Calculated effective electron mass, band gap and effective hole mass of crystals that contain lead

For 7 crystals that contain lead, the effective electron mass, band gap and effective hole mass were calculated with PW91 using GPAW. The results are tabulated below. The crystal structures had been relaxed with PBE before these calculations. The mean atomic masses were derived from the formulas alone.

```
crystal     structure  electron mass (mₑ)  mean atomic mass (u)  band gap (eV)  hole mass (mₑ)
ZnPdPb2O6          R3                 1.5                    68          0.395             1.5
CdPbS2           P3m1                 0.4                    96          1.245             0.8
MgPb2Br6        P-3m1                 0.6                   102          2.660             1.7
K2Pb2SbP         P3m1                 0.3                   108          0.302             0.2
HgPbS2           P3m1                 0.2                   118          0.629             0.7
Pb2TeS           C2/m                 0.4                   144          1.222             0.3
Pb8Te3Se4S       P3m1                 0.5                   149          0.957             0.9
```

- The largest effective electron mass in the table belonged to ZnPdPb2O6 (1.5 mₑ), the smallest to HgPbS2 (0.2 mₑ).
- The effective hole mass mostly rose with the effective electron mass across the table.
- An exception appeared between ZnPdPb2O6 and MgPb2Br6. The effective electron mass was 1.5 mₑ for ZnPdPb2O6 and 0.6 mₑ for MgPb2Br6, but the effective hole mass was 1.5 mₑ and 1.7 mₑ, so the effective hole mass of ZnPdPb2O6 was smaller.

As is usual for PW91, the calculated band gaps were likely smaller than measured ones.